### Minimum direct gaps across crystals of space group R-3m

Below are 12 crystals of space group R-3m. The minimum direct gaps in the table come from LDA (VWN) calculations run in FLEUR. Before these calculations, the structures had been relaxed with PBE+D3(BJ). The mean atomic mass follows from the formula alone and was not computed.

| crystal | minimum direct gap (eV) | mean atomic mass (u) |
|---|---|---|
| Bi2Te3 | 0.2 | 160.2 |
| CdBr2 | 2.6 | 90.7 |
| La2Se3 | 2.0 | 102.9 |
| NiO2 | 1.1 | 30.2 |
| Tl2O | 0.4 | 141.6 |
| CdCl2 | 3.3 | 61.1 |
| Bi2TeSe2 | 0.4 | 140.7 |
| Bi2S3 | 0.4 | 102.8 |
| MgCl2 | 5.2 | 31.7 |
| HfNCl | 2.4 | 76.0 |
| ZrNCl | 2.1 | 46.9 |
| HfIN | 2.1 | 106.5 |

There is a tendency for the mean atomic mass to be lower where the minimum direct gap is larger. An exception to this is CdBr2 compared with NiO2. Its minimum direct gap is larger (2.6 eV against 1.1 eV), and still its mean atomic mass (90.7 u) is higher than that of NiO2 (30.2 u). For the 4 crystals that contain chlorine, the mean minimum direct gap comes to 3.2 eV, compared with 1.2 eV for all other entries. The minimum direct gap ranges from 0.2 eV for Bi2Te3 up to 5.2 eV for MgCl2.